Using FLEUR MaX-R8.1 at the LDA level, we calculated the densities of states near the Fermi level of 18 crystals that contain arsenic. The values are listed below. Before these calculations, all structures were relaxed using PBE. The mean atomic mass is determined by the formula and does not depend on the calculations.

| crystal | mean atomic mass (u) | DOS within 0.2 eV of the Fermi level (states/eV per atom) |
|---|---|---|
| Hg4As2S (P4/mmm) | 140.61 | 0.47 |
| Ta2AsP (Imm2) | 116.95 | 0.15 |
| In4SbAs3 (Cmmm) | 100.73 | 0.59 |
| AlPbAsSe (P4/mmm) | 97.02 | 0.24 |
| InAs (Pmmn) | 94.87 | 0.37 |
| Cu2Ru2SbAs (P4mm) | 87.65 | 0.39 |
| AgAs2 (I4/mcm) | 85.90 | 0.38 |
| AgAs2 (Pnnm) | 85.90 | 0.26 |
| Fe2Cu2SbAs (P4mm) | 72.58 | 0.70 |
| SrNi2As2 (I4/mmm) | 70.97 | 0.64 |
| GaInAsN (Pmm2) | 68.37 | 0.25 |
| MnCuAs (P4/nmm) | 64.47 | 0.35 |
| VInAsN (P3m1) | 63.67 | 0.73 |
| TiAs (P6_3/mmc) | 61.39 | 0.47 |
| AlGaAsN (P3m1) | 46.41 | 0.08 |
| Li2Mg3As2Te (P4/mmm) | 45.53 | 0.26 |
| Al2AsN (P-4m2) | 35.72 | 0.23 |
| Li2Mg3As2S (P4/mmm) | 33.59 | 0.19 |

The density of states near the Fermi level ranges from 0.08 states/eV per atom for AlGaAsN to 0.73 states/eV per atom for VInAsN. In this table there is no clear relation between the density of states near the Fermi level and the mean atomic mass. Of the crystals in the table, 3 contain aluminium. Their mean density of states near the Fermi level is 0.18 states/eV per atom, whereas that of the rest is 0.41 states/eV per atom.